**Computed band gap and formation energy of some crystals that contain sulfur**

Here we compare 15 crystals that contain sulfur by their band gap and formation energy. The values are not measured but calculated, with PBE in GPAW. The column for mean atomic mass is included for comparison. It is fixed by the formula rather than obtained from the calculations.

| crystal | structure | band gap (eV) | mean atomic mass (u) | formation energy (eV/atom) |
|---|---|---|---|---|
| Pb8Te3Se3S2 | Pmm2 | 0.5 | 146.34 | -0.46 |
| CdHg3Te3S | Pmm2 | 0.0 | 141.13 | -0.25 |
| Pb4TeS3 | Cc | 0.5 | 131.57 | -0.49 |
| Re2SbS2 | P2_1/m | 0.0 | 111.66 | -0.12 |
| HfTiPb2S6 | Pmm2 | 0.6 | 83.31 | -0.96 |
| HfSO | half-Heusler | 1.3 | 75.52 | -1.81 |
| Zn2Cd3Se2S3 | Cm | 0.9 | 72.21 | -0.69 |
| KZrAuS3 | Cmcm | 0.7 | 70.58 | -1.12 |
| ScInTeS2 | Imm2 | 1.6 | 70.30 | -0.94 |
| BaS2 | Cmmm | 1.2 | 67.15 | -1.37 |
| ZrTaNbS6 | P3m1 | 0.0 | 61.94 | -0.87 |
| Ni2SeS | P-3m1 | 0.0 | 57.10 | -0.23 |
| Cu4SeS3 | P3m1 | 0.0 | 53.67 | -0.16 |
| Ti3Ge3S2O2 | C2 | 0.0 | 45.76 | -0.96 |
| LiAlS2 | I-42d | 3.6 | 24.51 | -1.29 |

On the whole, the band gap is smaller where the formation energy is higher, though the tendency is not without exceptions. An exception is Pb8Te3Se3S2: its formation energy is higher than that of Ti3Ge3S2O2 (-0.46 eV/atom against -0.96 eV/atom), yet its band gap is larger (0.5 eV against 0.0 eV). Averaged over the 4 crystals that contain selenium, the formation energy is -0.39 eV/atom. Over the remaining crystals it is -0.93 eV/atom. Looking down the column for formation energy, we find the highest value for Re2SbS2 (-0.12 eV/atom) and the lowest for HfSO (-1.81 eV/atom). The band gaps obtained with PBE are, in most cases, smaller than the measured ones.